**Mean nearest-neighbour distance, band gap, surface energy and ionisation energy across films with (10-10) faces**

For 13 films with (10-10) faces we calculated the mean nearest-neighbour distance, band gap, surface energy and ionisation energy with PBEsol in VASP, and the results are gathered in the table below.

```
crystal           crystal structure    film  mean nearest-neighbour distance (Å)  band gap (eV)  surface energy (J/m²)  ionisation energy (eV)
Sc5AlN6(10-10)                 P31m   5.4 Å                                 2.01           0.98                  1.546                    3.07
HgTe(10-10)                  P3_121  14.3 Å                                 2.74           0.28                  0.285                    4.90
AlGaCu2O4(10-10)              P-3m1  10.1 Å                                 1.86           0.97                  0.895                    5.04
GaP(10-10)                 wurtzite  16.6 Å                                 2.33           1.29                  0.754                    5.19
AlAs(10-10)                wurtzite  13.9 Å                                 2.43           1.40                  0.711                    5.36
AlIn5N6(10-10)                 P31m  15.6 Å                                 2.03           0.51                  1.487                    5.39
MgZnCdTe3(10-10)             P6_3mc   3.9 Å                                 2.65           2.01                  0.252                    5.39
Ce2ZrO6(10-10)                P-3m1  13.0 Å                                 2.16           1.81                  1.375                    5.41
CdHgS2(10-10)                P6_3mc   3.6 Å                                 2.45           1.21                  0.253                    5.56
AlP(10-10)                 wurtzite  16.7 Å                                 2.34           1.72                  0.868                    5.69
Sc2GaInO6(10-10)              P-3m1   8.7 Å                                 2.03           2.03                  0.911                    5.92
GaInS3(10-10)                   R32   5.5 Å                                 2.30           1.95                  0.183                    6.37
MgS(10-10)                 wurtzite   3.5 Å                                 2.36           3.59                  0.478                    6.40
```

Of all the crystals in the table, MgS(10-10) has the highest ionisation energy at 6.40 eV, while Sc5AlN6(10-10) has the lowest at 3.07 eV. Crystals with a higher ionisation energy mostly have a larger band gap as well, although the trend is not strict. AlP(10-10) and MgZnCdTe3(10-10) break the pattern: AlP(10-10) has the higher ionisation energy of the two (5.69 eV versus 5.39 eV), and still its band gap (1.72 eV) is smaller than that of MgZnCdTe3(10-10) (2.01 eV). AlIn5N6(10-10) and GaP(10-10) also go against the tendency. The ionisation energy of AlIn5N6(10-10) is higher at 5.39 eV, compared with 5.19 eV for GaP(10-10), but its band gap is smaller, 0.51 eV against 1.29 eV. The 3 crystals that contain sulfur have a mean ionisation energy of 6.11 eV, while the others average 5.14 eV. Although the ionisation energy of GaInS3(10-10) (6.37 eV) is almost equal to that of MgS(10-10) (6.40 eV), the two crystals differ markedly in band gap: 1.95 eV against 3.59 eV.